# Volume per atom and density across a set of crystals of space group P4/nmm

Using GPAW with WC, the volume per atom and density were calculated for 9 crystals of space group P4/nmm. The table below shows what came out. We should keep in mind that the mean atomic mass is not a calculated result. It is simply read off from the formula.

| crystal | volume per atom (Å³) | density (g/cm³) | mean atomic mass (u) |
|---|---|---|---|
| KMgP | 24.535 | 2.1 | 31.46 |
| KMgAs | 26.440 | 2.9 | 46.11 |
| KMgSb | 31.178 | 3.3 | 61.72 |
| KMgBi | 33.058 | 4.6 | 90.79 |
| KCdSb | 31.164 | 4.9 | 91.09 |
| SrBrF | 21.240 | 4.9 | 62.17 |
| KZnBi | 30.044 | 5.8 | 104.49 |
| WO3 | 13.927 | 6.9 | 57.96 |
| Bi | 33.432 | 10.4 | 208.98 |

Comparing any two crystals in the table, the one with the higher density will usually have the higher mean atomic mass too. This is a general pattern rather than a rule without exceptions. WO3 does not follow this pattern. Its density of 6.9 g/cm³ is higher than the 4.6 g/cm³ of KMgBi, yet its mean atomic mass, 57.96 u, is lower than that of KMgBi (90.79 u). Although the atoms in KMgBi are heavier than those in WO3, KMgBi is still the less dense of the two. This follows from density being the mean atomic mass divided by the volume per atom: in KMgBi each atom takes up 33.058 Å³, compared with 13.927 Å³.